Listed below are the maximum zone-centre phonon frequency without LO shift, minimum optical phonon frequency and volume per atom of 11 crystals that contain indium. None of the values is taken from experiment: each was calculated with PBE+D3(BJ), with CP2K used for the runs.

```
crystal    structure  max. phonon at Γ, no LO shift (cm⁻¹)  min. optical phonon at Γ (cm⁻¹)  volume per atom (Å³)
AlInBi2        P-4m2                                 280.9                            27.90                 35.48
InSb        wurtzite                                 177.6                            20.80                 35.39
GaInTe2        P-6m2                                 283.3                            29.87                 32.82
AlInBiAs        Pmm2                                 313.3                            45.81                 30.13
In2TlP3         P3m1                                 323.6                            34.18                 26.47
GaInAs2         P3m1                                 243.5                            53.45                 25.91
In2CuSbS2      I-4m2                                 283.2                           −40.20                 25.44
In2SbN         P-4m2                                 390.3                            49.50                 24.26
AlInAsP          R3m                                 383.4                            66.14                 24.23
In2TeS2       I4/mmm                                 278.5                            46.01                 23.62
GaInSbN         Pmm2                                 529.7                            55.34                 21.30
```

- If the crystals are compared pairwise, the one with the larger volume per atom mostly has the lower minimum optical phonon frequency.
- An exception to this is found in GaInTe2 and In2CuSbS2. The volume per atom of GaInTe2 is larger (32.82 Å³ against 25.44 Å³), yet its minimum optical phonon frequency is higher, at 29.87 cm⁻¹ compared with −40.20 cm⁻¹.
- With volume per atom values of 25.91 Å³ and 25.44 Å³, GaInAs2 and In2CuSbS2 are nearly matched, but the minimum optical phonon frequency of GaInAs2 (53.45 cm⁻¹) differs clearly from that of In2CuSbS2 (−40.20 cm⁻¹).

A negative value in the phonon frequency column is to be read as an imaginary frequency. Such a frequency shows that the structure, as given, is not stable.